The following data cover 11 films with (10-10) faces. For each crystal they give the minimum direct gap, surface energy and electron affinity, calculated with PBE in VASP.

```json
[
  {"crystal": "Sn2PbS3(10-10)", "crystal structure": "P-3m1", "film": "10.8 Å", "minimum direct gap (eV)": 0.5, "surface energy (J/m²)": 0.3, "electron affinity (eV)": 4.199},
  {"crystal": "InSb(10-10)", "crystal structure": "wurtzite", "film": "12.1 Å", "minimum direct gap (eV)": 0.5, "surface energy (J/m²)": 0.3, "electron affinity (eV)": 4.076},
  {"crystal": "Al3GaIn2N6(10-10)", "crystal structure": "P31m", "film": "4.9 Å", "minimum direct gap (eV)": 0.7, "surface energy (J/m²)": 1.6, "electron affinity (eV)": 4.228},
  {"crystal": "HgTe(10-10)", "crystal structure": "P3_221", "film": "17.8 Å", "minimum direct gap (eV)": 0.8, "surface energy (J/m²)": 0.2, "electron affinity (eV)": 4.207},
  {"crystal": "AlSb(10-10)", "crystal structure": "wurtzite", "film": "7.6 Å", "minimum direct gap (eV)": 1.2, "surface energy (J/m²)": 0.5, "electron affinity (eV)": 3.817},
  {"crystal": "CuCl(10-10)", "crystal structure": "wurtzite", "film": "6.6 Å", "minimum direct gap (eV)": 1.2, "surface energy (J/m²)": 0.0, "electron affinity (eV)": 3.972},
  {"crystal": "Al5GaAs6(10-10)", "crystal structure": "P31m", "film": "6.1 Å", "minimum direct gap (eV)": 1.3, "surface energy (J/m²)": 0.7, "electron affinity (eV)": 4.503},
  {"crystal": "CdS(10-10)", "crystal structure": "wurtzite", "film": "10.9 Å", "minimum direct gap (eV)": 1.5, "surface energy (J/m²)": 0.3, "electron affinity (eV)": 4.500},
  {"crystal": "MgZn5O6(10-10)", "crystal structure": "P31m", "film": "9.9 Å", "minimum direct gap (eV)": 1.6, "surface energy (J/m²)": 0.9, "electron affinity (eV)": 4.684},
  {"crystal": "CdPbSeS(10-10)", "crystal structure": "P6_3mc", "film": "3.6 Å", "minimum direct gap (eV)": 1.7, "surface energy (J/m²)": 0.2, "electron affinity (eV)": 3.695},
  {"crystal": "SiO2(10-10)", "crystal structure": "P3_121", "film": "15.9 Å", "minimum direct gap (eV)": 2.5, "surface energy (J/m²)": 2.4, "electron affinity (eV)": 4.968}
]
```

Of the crystals listed, SiO2(10-10) has the highest surface energy, at 2.4 J/m². The lowest surface energy belongs to CuCl(10-10), at 0.0 J/m². The data show a tendency for the surface energy and the electron affinity to move together. A crystal with a higher surface energy mostly has a larger electron affinity. The trend does not hold for AlSb(10-10) relative to HgTe(10-10). The surface energy is higher for AlSb(10-10) (0.5 J/m²) than for HgTe(10-10) (0.2 J/m²). The electron affinity of AlSb(10-10) (3.817 eV) is nonetheless smaller than that of HgTe(10-10) (4.207 eV). The tendency also fails for Al3GaIn2N6(10-10) and Al5GaAs6(10-10). Of the two, Al3GaIn2N6(10-10) has the higher surface energy, at 1.6 J/m², while Al5GaAs6(10-10) has 0.7 J/m². The electron affinity of Al3GaIn2N6(10-10), at 4.228 eV, is smaller than that of Al5GaAs6(10-10), at 4.503 eV.